We calculated the mean nearest-neighbour distance, density and formation energy of 7 crystals of space group I4/mcm with optB88-vdW, using SIESTA, and collected the results in the table below.

| crystal | mean nearest-neighbour distance (Å) | density (g/cm³) | formation energy (eV/atom) |
|---|---|---|---|
| LaAlO3 | 2.048 | 6.35 | -3.67 |
| La3In4Ge | 3.072 | 6.82 | -0.61 |
| La3GaIn4 | 3.093 | 6.76 | -0.55 |
| Na2Au | 2.991 | 5.33 | -0.32 |
| Na2In | 3.221 | 2.81 | -0.12 |
| Na2Zn | 2.950 | 2.45 | 0.00 |
| Na2Li | 3.249 | 0.93 | 0.05 |

Crystals with a higher density tend to have a lower formation energy. Compare La3In4Ge and LaAlO3. The density is 6.82 g/cm³ for La3In4Ge and 6.35 g/cm³ for LaAlO3, so La3In4Ge has the higher density. Still, its formation energy of -0.61 eV/atom is higher than the -3.67 eV/atom of LaAlO3. The density is highest for La3In4Ge (6.82 g/cm³) and lowest for Na2Li (0.93 g/cm³). The 3 crystals that contain lanthanum have a mean density of 6.64 g/cm³, the rest one of 2.88 g/cm³.